The table below lists the density and net spin moment per atom of 19 crystals of space group P2/m, as calculated with PBE in VASP. Note the difference in kind: the mean atomic mass comes from the formula, not from the calculations. With PBE, volumes usually come out slightly too large, and densities correspondingly slightly too low.

| crystal | mean atomic mass (u) | density (g/cm³) | net moment per atom (μB) |
|---|---|---|---|
| NaLiMn2O4 | 25.48 | 4.02 | 1.0 |
| ZnCo3F8 | 32.85 | 4.53 | 0.8 |
| HfTiCr2N4 | 48.30 | 8.23 | 0.5 |
| Hf2TiVO8 | 48.65 | 7.00 | 0.1 |
| Nb3VO8 | 38.14 | 5.45 | 0.2 |
| MnFe3 | 55.62 | 8.22 | 1.8 |
| Fe2NiPt | 91.37 | 11.89 | 1.6 |
| Hf2TiMoO8 | 52.40 | 7.28 | 0.2 |
| MnFe2Co | 56.39 | 8.23 | 2.0 |
| Ta3VO8 | 60.15 | 8.51 | 0.2 |
| MnFe2CoPd2 | 73.07 | 9.01 | 2.0 |
| Fe3Co2Ni | 57.35 | 8.29 | 2.1 |
| Ni4HCl | 45.21 | 6.09 | 0.3 |
| LiNi2AgO4 | 37.02 | 6.16 | 0.2 |
| CoCu2Ag | 73.47 | 9.19 | 0.4 |
| NbV2WO8 | 42.22 | 6.36 | 0.3 |
| Ti3Al2Cu | 43.52 | 4.63 | 0.1 |
| Co4Ni8PdPt | 71.91 | 10.17 | 0.9 |
| FeNi | 57.27 | 8.39 | 1.6 |

By and large, mean atomic mass and density rise together in this table, with a higher mean atomic mass usually meaning a higher density. The tendency has exceptions. One is Ti3Al2Cu, which has a higher mean atomic mass than LiNi2AgO4 (43.52 u against 37.02 u) but a density of 4.63 g/cm³, lower than the 6.16 g/cm³ of LiNi2AgO4. Although the atoms of Ti3Al2Cu are heavier on average than those of LiNi2AgO4, Ti3Al2Cu has the lower density. The reason is its larger volume per atom, 15.6 Å³ compared with 10.0 Å³, since density equals mean atomic mass over volume per atom. The 6 crystals that contain iron have a mean density of 9.01 g/cm³, the others one of 6.74 g/cm³. Looking down the column for density, we find the highest value for Fe2NiPt (11.89 g/cm³) and the lowest for NaLiMn2O4 (4.02 g/cm³).